# Band gaps of crystals of space group Pmc2_1 that contain nitrogen

The table holds calculated band gaps. It covers 6 crystals of space group Pmc2_1 that contain nitrogen. The calculations used PBE in FLEUR MaX-R8.1. Before these calculations, the structures were relaxed with PBEsol. The mean atomic mass is not a calculated result. It follows from the formula.

\begin{tabular}{lrr}
\hline
crystal & band gap (eV) & mean atomic mass (u) \\
\hline
AlBN2 & 4.07 & 16.45 \\
Al2PN & 0.56 & 24.74 \\
GaAlN2 & 3.05 & 31.18 \\
InAlN2 & 1.40 & 42.45 \\
AlSbN2 & 1.05 & 44.19 \\
Ga2PN & 0.23 & 46.11 \\
\hline
\end{tabular}

The band gap ranges from 0.23 eV for Ga2PN to 4.07 eV for AlBN2. There is a negative tendency. Where the band gap is larger, the mean atomic mass is mostly lower. Not every pair fits. For InAlN2 the band gap is 1.40 eV and the mean atomic mass is 42.45 u. For Al2PN they are 0.56 eV and 24.74 u. The mean atomic mass of InAlN2 is higher, although its band gap is larger.